Let's start with the table. It has 17 crystals of the WC type, and the lattice parameter c, entropy at 298 K and maximum zone-centre phonon frequency without LO shift for each come from calculations with PET-OMAD-S in UPET.

\begin{tabular}{lrrr}
\hline
crystal & c (Å) & entropy at 298 K (J/(K·mol of atoms)) & max. phonon at Γ, no LO shift (cm⁻¹) \\
\hline
VN & 2.6212 & 10.9 & 603 \\
NbN & 2.8592 & 15.5 & 540 \\
WN & 2.8809 & 23.0 & 471 \\
TiS & 3.1841 & 19.8 & 392 \\
TaP & 3.3351 & 25.1 & 372 \\
TiSe & 3.3639 & 26.5 & 297 \\
HfS & 3.4086 & 26.9 & 323 \\
NbAs & 3.4920 & 28.4 & 275 \\
HfSe & 3.6027 & 33.2 & 225 \\
ZrSe & 3.6051 & 30.4 & 240 \\
MoSb & 3.6255 & 31.8 & 259 \\
YTe & 3.9756 & 39.8 & 186 \\
MgPt & 4.1613 & 36.7 & 306 \\
CuIr & 4.2520 & 35.7 & 246 \\
LiIr & 4.3575 & 27.9 & 452 \\
CdPt & 4.5112 & 42.9 & 192 \\
LiMg & 4.9926 & 28.1 & 312 \\
\hline
\end{tabular}

There's a tendency here in the other direction. Where the entropy at 298 K is higher, the maximum zone-centre phonon frequency without LO shift is usually lower. Not every crystal fits, though. MgPt has an entropy at 298 K of 36.7 J/(K·mol of atoms) against 30.4 J/(K·mol of atoms) for ZrSe, but its maximum zone-centre phonon frequency without LO shift, at 306 cm⁻¹, is higher than the 240 cm⁻¹ of ZrSe.